# Calculated minimum direct gaps of crystals that contain sulfur

This table gives calculated values, not measured ones: the minimum direct gaps of 6 crystals that contain sulfur, obtained with PBEsol in CP2K. All calculations use structures relaxed beforehand with rev-vdW-DF2. Unlike the other columns, the mean atomic mass requires no calculation beyond the formula.

```
crystal	structure	minimum direct gap (eV)	mean atomic mass (u)
W2Te2SeS	P3m1	0.37	122
PdPtSe3S	P2_1	0.57	95
Zr2Sn2Se7S	P3m1	0.78	84
WS2	P6_3/mmc	1.80	83
PtSnS4	P-3m1	1.29	74
VReW2S8	Imm2	1.09	72
```

Crystals with a larger minimum direct gap mostly have a lower mean atomic mass. WS2 departs from this tendency: its minimum direct gap is larger than that of VReW2S8 (1.80 eV against 1.09 eV), yet its mean atomic mass is higher (83 u against 72 u).